### Maximum atomic spin moment and density of states near the Fermi level, point defects in crystals that contain niobium

Listed below are 6 point defects in crystals that contain niobium. Their maximum atomic spin moment and density of states near the Fermi level were calculated in VASP with LAK. Geometries come from a relaxation with PBEsol.

| crystal | crystal structure | defect | max. spin moment of an atom (μB) | DOS within 0.4 eV of the Fermi level (states/eV per atom) |
|---|---|---|---|---|
| Nb3Co3Si2Ge | P-6 | 25% Ga | 1.411 | 0.6 |
| TaNbAlCo | F-43m | Mn-doped, cell of 32 atoms | 1.697 | 0.6 |
| Ti2NbMoN4 | P3m1 | Nb-on-Ti antisite (site 1 of 2), cell of 32 atoms | 0.404 | 0.4 |
| ZrNbC2 | R-3m | Mn-doped, cell of 28 atoms | 0.000 | 0.3 |
| TaNbVN3 | P3m1 | V vacancy, cell of 23 atoms | 0.616 | 0.3 |
| Nb4MnC2S4 | P2/m | 25% Br | 4.200 | 0.3 |

Maximum atomic spin moment is largest for Nb4MnC2S4 with 25% Br (4.200 μB) and smallest for Mn-doped ZrNbC2 (0.000 μB). Between density of states near the Fermi level and maximum atomic spin moment there is no clear trend in these data.